Calculated formation energy, mean nearest-neighbour distance and shear modulus of crystals that contain cobalt

The table below lists the formation energy, mean nearest-neighbour distance and shear modulus of 11 crystals that contain cobalt, calculated with MACE-MPA-0 in MACE. The mean atomic mass follows from the formula alone and was not calculated.

```
crystal      structure  formation energy (eV/atom)  mean atomic mass (u)  mean nearest-neighbour distance (Å)  shear modulus (GPa)
Co2IrRuSi8        Pmmm                     -0.4328                 52.99                               2.3514                33.57
Co2NiRuSi4        R-3m                     -0.3988                 48.75                               2.3788                35.16
CoCuAu            P3m1                      0.2349                106.48                               2.5928                47.26
CoCu2Ag2Rh3         P1                      0.1936                 88.81                               2.5839                51.54
Mn3Co3SbAsP        P-6                     -0.2902                 63.25                               2.3433                54.97
Co2NiIrGe4          Pm                     -0.2715                 82.41                               2.3853                62.91
Co2PdB            Pnma                     -0.1303                 58.77                               2.0877                66.99
CoNiMo            I4mm                      0.0755                 71.19                               2.5359                68.18
Co2NiCu2          Immm                      0.0947                 60.73                               2.4900                72.33
Co2WMo            Cmmm                      0.0578                 99.41                               2.6318               102.49
YZrCo6B4        P6/mmm                     -0.5070                 48.08                               2.1887               117.97
```

In this set of crystals, the shear modulus and the formation energy do not appear to be related in any clear way. The shear modulus ranges from 33.57 GPa for Co2IrRuSi8 to 117.97 GPa for YZrCo6B4.